## Lattice parameter b, minimum direct gap, lattice parameter a and density of crystals of space group Immm that contain nitrogen from calculation

In the following table you will find 10 crystals of space group Immm that contain nitrogen together with their lattice parameter b, minimum direct gap, lattice parameter a and density. All of these numbers were calculated with PBE in CP2K.

| crystal | b (Å) | minimum direct gap (eV) | a (Å) | density (g/cm³) |
|---|---|---|---|---|
| Sc2InN3 | 4.5905 | 1.6 | 3.256 | 5.7 |
| Hf2SN2 | 4.1153 | 2.2 | 3.509 | 8.4 |
| Sc2AlN3 | 4.4599 | 1.6 | 3.082 | 4.2 |
| Lu2InN3 | 4.7790 | 1.2 | 3.383 | 10.4 |
| La3Ti2N3O4 | 4.0046 | 1.0 | 3.894 | 6.3 |
| Y2Al3N5 | 4.6468 | 1.4 | 3.118 | 4.8 |
| Sc4InN5 | 4.5585 | 0.8 | 3.231 | 5.1 |
| Sc2GaN3 | 4.5124 | 1.7 | 3.144 | 5.1 |
| Sc3In2N5 | 4.6089 | 1.1 | 3.267 | 5.9 |
| Al2GaN3 | 4.1432 | 2.6 | 2.929 | 5.2 |

I find the largest lattice parameter a for La3Ti2N3O4, 3.894 Å, and the smallest for Al2GaN3, 2.929 Å. On the whole, the density is higher where the lattice parameter a is larger, though not in every case. The tendency does not hold for La3Ti2N3O4 and Lu2InN3. The lattice parameter a of La3Ti2N3O4 is 3.894 Å and that of Lu2InN3 is 3.383 Å, but the density of La3Ti2N3O4, 6.3 g/cm³, is lower than the 10.4 g/cm³ of Lu2InN3. Of the crystals in the table, 3 contain aluminium. Their mean lattice parameter a is 3.043 Å, while the others average 3.383 Å.

The volumes here come from PBE, which usually makes them slightly larger than measured and the densities slightly too low.